Mean nearest-neighbour distance and elastic constant C33 of crystals that contain bismuth

The table below lists the mean nearest-neighbour distance and elastic constant C33 of 7 crystals that contain bismuth, as calculated with SevenNet-l3i5 in SevenNet. The mean atomic mass given in the table is derived from the composition rather than from the calculations.

| crystal | structure | mean nearest-neighbour distance (Å) | C33 (GPa) | mean atomic mass (u) |
|---|---|---|---|---|
| LiBiO2 | R-3m | 2.3905 | 101.5 | 62.0 |
| NbCu2BiO6 | R-3 | 1.9546 | 109.6 | 52.5 |
| GaCu2Bi | P-6m2 | 2.5496 | 110.5 | 101.4 |
| DyBi2O4F | P4/mmm | 2.3816 | 113.3 | 82.9 |
| LiHfTiBiO6 | R3 | 2.0224 | 151.8 | 53.8 |
| ScAlBi2O6 | R3 | 2.0337 | 156.7 | 58.6 |
| Fe2RuBiO6 | R3 | 2.0527 | 163.7 | 51.8 |

The mean nearest-neighbour distance is largest for GaCu2Bi, with 2.5496 Å, and smallest for NbCu2BiO6, with 1.9546 Å. A larger mean nearest-neighbour distance is usually accompanied by a higher mean atomic mass in this table. An exception is Fe2RuBiO6 compared with LiHfTiBiO6. Its mean nearest-neighbour distance is larger: 2.0527 Å versus 2.0224 Å. Its mean atomic mass is lower: 51.8 u versus 53.8 u.